This table covers 15 point defects in crystals that contain scandium. For each of them it gives the maximum atomic spin moment and maximum gap near the Fermi level. The values come from LAK calculations run in VASP. The calculations used structures relaxed earlier with r2SCAN.

```
crystal    crystal structure                                      defect  max. spin moment of an atom (μB)  max. gap near the Fermi level (eV)
Y3ScO6                    R3                  Ba-doped, cell of 30 atoms                              0.21                               4.826
Sc2AlGaO6                 R3                Al vacancy, cell of 39 atoms                              0.52                               4.100
ScAl2BiO6                 R3                Sc vacancy, cell of 39 atoms                              0.25                               3.341
LuScTa2O8                 P2  Ta vacancy (site 1 of 2), cell of 23 atoms                              0.22                               3.113
NaScSe2O6               Pnma                  Hf-doped, cell of 40 atoms                              0.28                               3.062
ScAlO3                   R32                  Ge-doped, cell of 40 atoms                              0.34                               3.041
ScIn3O6                   R3                  Ca-doped, cell of 40 atoms                              0.08                               2.881
ScInSi2O7                 C2           Sc interstitial, cell of 34 atoms                              0.45                               2.564
ScAsO4              I4_1/amd            H interstitial, cell of 37 atoms                              0.26                               2.034
ScAlCu2O4              P-3m1                Sc vacancy, cell of 31 atoms                              0.27                               1.811
ScBiO3                   R3c                  Pb-doped, cell of 30 atoms                              0.23                               1.649
Sc2AlInN4              P-4m2                Al vacancy, cell of 31 atoms                              0.17                               1.392
ScInN2                  P3m1                  Pb-doped, cell of 36 atoms                              0.15                               0.874
Sc2InN3                 C2/m                                     8.33% C                              0.27                               0.834
Y3Sc2AlN6               P3m1                                     5.56% C                              0.30                               0.480
```

The largest maximum gap near the Fermi level in the table belongs to Ba-doped Y3ScO6, with 4.826 eV. The smallest belongs to Y3Sc2AlN6 with 5.56% C, with 0.480 eV. The maximum gaps near the Fermi level and the maximum atomic spin moments of these crystals appear unrelated. The 11 crystals that contain oxygen have a mean maximum gap near the Fermi level of 2.947 eV. The others have a mean of 0.895 eV.